Computed change in volume per atom, distance to the site's neighbours and substitution energy of selected point defects in crystals that contain cobalt

Listed here are 9 point defects in crystals that contain cobalt with their change in volume per atom, distance to the site's neighbours and substitution energy. The values were calculated with PET-OMat-S, using UPET.

```json
[
  {"crystal": "Al4CoPtRu2", "crystal structure": "P4/mmm", "defect": "Fe-doped, cell of 32 atoms", "change in volume (%)": -0.880, "mean distance to neighbours (Å)": 2.523, "substitution energy (eV)": 0.7},
  {"crystal": "FeCoNi", "crystal structure": "Imm2", "defect": "Pt-doped, cell of 27 atoms", "change in volume (%)": 2.027, "mean distance to neighbours (Å)": 2.563, "substitution energy (eV)": -0.3},
  {"crystal": "Al6Co2Ni3Ir", "crystal structure": "I4/mmm", "defect": "Rh-doped, cell of 24 atoms", "change in volume (%)": 1.110, "mean distance to neighbours (Å)": 2.541, "substitution energy (eV)": -0.8},
  {"crystal": "Co3Ni3Pt2", "crystal structure": "Pmmm", "defect": "Ru-doped, cell of 32 atoms", "change in volume (%)": 0.799, "mean distance to neighbours (Å)": 2.612, "substitution energy (eV)": 0.6},
  {"crystal": "Ti2CoNiSi8", "crystal structure": "Cmmm", "defect": "Mn-doped, cell of 24 atoms", "change in volume (%)": -1.440, "mean distance to neighbours (Å)": 2.578, "substitution energy (eV)": 1.2},
  {"crystal": "FeCo", "crystal structure": "CsCl type", "defect": "Al-doped, cell of 32 atoms", "change in volume (%)": 0.242, "mean distance to neighbours (Å)": 2.488, "substitution energy (eV)": -1.1},
  {"crystal": "Al2CoAg", "crystal structure": "P4/mmm", "defect": "Pb-doped, cell of 32 atoms", "change in volume (%)": 3.897, "mean distance to neighbours (Å)": 2.697, "substitution energy (eV)": 2.4},
  {"crystal": "CoSi", "crystal structure": "P2_13", "defect": "Ga-doped, cell of 32 atoms", "change in volume (%)": 0.874, "mean distance to neighbours (Å)": 2.581, "substitution energy (eV)": 0.7},
  {"crystal": "Al2CoRu", "crystal structure": "Heusler", "defect": "Cu-doped, cell of 32 atoms", "change in volume (%)": -0.256, "mean distance to neighbours (Å)": 2.570, "substitution energy (eV)": 0.6}
]
```

At one end of the range stands Pb-doped Al2CoAg, with a distance to the site's neighbours of 2.697 Å. At the other stands Al-doped FeCo, with 2.488 Å. As a rule, though not without exceptions, the crystals whose substitution energy is higher also have the larger distance to the site's neighbours. The tendency does not hold for Fe-doped Al4CoPtRu2 and Pt-doped FeCoNi. With a substitution energy of 0.7 eV, Fe-doped Al4CoPtRu2 exceeds Pt-doped FeCoNi (-0.3 eV), while its distance to the site's neighbours of 2.523 Å is smaller than the 2.563 Å of Pt-doped FeCoNi. The energies given are for neutral defects, with atoms added or removed by exchange with the pure elements.